# Results for crystals that contain aluminium: band gap, density and mean nearest-neighbour distance

Below are band gap, density and mean nearest-neighbour distance of 8 crystals that contain aluminium. All values come from r2SCAN+SOC calculations run in the unnamed code.

| crystal | structure | band gap (eV) | density (g/cm³) | mean nearest-neighbour distance (Å) |
|---|---|---|---|---|
| LaAlO3 | R-3c | 4.4 | 6.5 | 2.03 |
| Al2SbAs | P4/mmm | 0.0 | 5.0 | 2.74 |
| AlInPt6 | P4/mmm | 0.0 | 17.7 | 2.74 |
| GaAlP2 | P3m1 | 1.9 | 3.2 | 2.36 |
| AlAu | P4/nmm | 0.0 | 11.2 | 2.56 |
| GaAlAs2 | P3m1 | 1.2 | 4.5 | 2.45 |
| GaAlSb2 | P3m1 | 0.4 | 4.8 | 2.66 |
| AlInAu6 | P4/mmm | 0.0 | 15.7 | 2.86 |

Along GaAlP2 1.9 eV, GaAlAs2 1.2 eV, GaAlSb2 0.4 eV, one element moves down its group and the band gap falls at each step. In most cases a larger mean nearest-neighbour distance comes with a smaller band gap. GaAlSb2 and AlAu run against this: GaAlSb2 has the larger mean nearest-neighbour distance (2.66 Å against 2.56 Å), yet its band gap is larger, 0.4 eV against 0.0 eV.